Results for crystals of space group P4/mmm: density, formation energy, volume per atom and band gap

The table below lists density, formation energy, volume per atom and band gap for 14 crystals of space group P4/mmm. All values were calculated at the r2SCAN+D3(BJ) level with VASP.

```
crystal     density (g/cm³)  formation energy (eV/atom)  volume per atom (Å³)  band gap (eV)
CsPbBr2Cl               4.5                     -1.6897                39.463           2.03
CsPbBrCl2               4.3                     -1.7400                37.708           2.07
Cs2CaH2Cl2              2.9                     -1.4977                30.969           4.25
K2CaH2Br2               2.3                     -1.3911                28.393           4.01
Rb2CaH2Cl2              2.4                     -1.4906                28.202           4.19
GaInTe2                 6.7                     -0.2990                27.378           0.00
Rb2CdCl2F2              3.5                     -2.3643                26.357           4.08
K2CdH2Br2               3.3                     -0.9946                25.055           0.85
La2AsN                  6.3                     -1.3548                24.357           0.00
GaInSe2                 6.3                     -0.4731                22.564           0.00
GaInS2                  5.2                     -0.5382                19.881           0.00
Li2MgHgF6               3.8                     -2.5028                15.255           0.59
ScAgO2                  5.5                     -1.8391                13.924           0.00
AlAgO2                  5.8                     -1.5856                11.968           0.00
```

At the upper end of the density range is GaInTe2 with 6.7 g/cm³. At the lower end is K2CaH2Br2 with 2.3 g/cm³. In general, the band gap is smaller where the density is higher. The relation is a tendency, not a rule. CsPbBr2Cl and Li2MgHgF6 do not follow this tendency. CsPbBr2Cl has the higher density (4.5 g/cm³ against 3.8 g/cm³), but its band gap (2.03 eV) is larger than that of Li2MgHgF6 (0.59 eV). The same inconsistency appears for CsPbBrCl2 relative to K2CdH2Br2. CsPbBrCl2 has the higher density (4.3 g/cm³ vs. 3.3 g/cm³), whereas its band gap is larger (2.07 eV vs. 0.85 eV). The mean density is 2.5 g/cm³ over the 3 crystals that contain calcium and 5.0 g/cm³ over all other entries. For the series GaInS2 5.2 g/cm³, GaInSe2 6.3 g/cm³, GaInTe2 6.7 g/cm³, in which only one element changes down its group, each step raises the density.